Band gap and lattice parameter a across crystals of space group I-42m

For 9 crystals of space group I-42m, the table gives the band gap and lattice parameter a as r2SCAN+SOC calculations in the unnamed plane-wave code yield them. The calculations play no part in the mean atomic mass, which the formula already gives.

```
crystal     band gap (eV)   a (Å)  mean atomic mass (u)
Na3VO4                4.3  4.9872                    23
Cu2ZnSnS4             0.3  5.4036                    55
Cu2HgGeS4             0.3  5.4936                    66
Cu2ZnSnSe4            0.0  5.6894                    78
HfZnCu2Se4            1.2  5.7167                    86
CdAg2SiTe4            0.4  6.3087                   108
CdAg2GeTe4            0.0  6.3629                   114
CdAg2SnTe4            0.0  6.4592                   120
CaRu4Sn6              0.0  6.8876                   105
```

- The mean atomic mass and the lattice parameter a mostly rise together in this table.
- One exception involves CdAg2GeTe4 and CaRu4Sn6. Although CdAg2GeTe4 has the higher mean atomic mass, with 114 u against 105 u, its lattice parameter a of 6.3629 Å is smaller than that of CaRu4Sn6, 6.8876 Å.
- At the top of the range in lattice parameter a stands CaRu4Sn6 with 6.8876 Å. At the bottom stands Na3VO4 with 4.9872 Å.